The table below lists 11 point defects in crystals that contain gallium with their maximum gap near the Fermi level and maximum atomic spin moment, all of them calculated with PBEsol in SIESTA.

```
crystal	crystal structure	defect	max. gap near the Fermi level (eV)	max. spin moment of an atom (μB)
Sc2GaInO6	R3	Cd-doped, cell of 40 atoms	3.092	0.117
MgAlGaO4	R3m	Mg-on-Al antisite, cell of 28 atoms	2.943	0.125
GaAl3N4	P-43m	C-doped, cell of 32 atoms	2.535	0.373
ScAlGa2N4	P-42m	Cd-doped, cell of 32 atoms	2.243	0.148
GaS	–	Bi-doped, sheet, cell of 36 atoms	1.831	0.440
AlGaTe2	–	Si-doped, sheet, cell of 36 atoms	1.783	0.129
Al2GaInN4	P-42m	In vacancy, cell of 31 atoms	1.286	0.559
Ga3AsP2	I-4m2	Ga vacancy (next to 4 P), cell of 29 atoms	1.143	0.138
Sr6GaN5	P6_3/mcm	Sr vacancy, cell of 23 atoms	0.654	0.477
GaN	wurtzite	N interstitial, cell of 37 atoms	0.415	0.541
GaInN2	R3m	Ga vacancy, cell of 27 atoms	0.331	0.530
```

Looking across the table, a larger maximum gap near the Fermi level tends to come with a smaller maximum atomic spin moment. Compare C-doped GaAl3N4 with Si-doped AlGaTe2. The maximum gap near the Fermi level is larger for C-doped GaAl3N4 (2.535 eV against 1.783 eV), but the maximum atomic spin moment of C-doped GaAl3N4 is larger (0.373 μB against 0.129 μB). If you run down the column, the In vacancy in Al2GaInN4 has the largest maximum atomic spin moment at 0.559 μB, and Cd-doped Sc2GaInO6 has the smallest at 0.117 μB.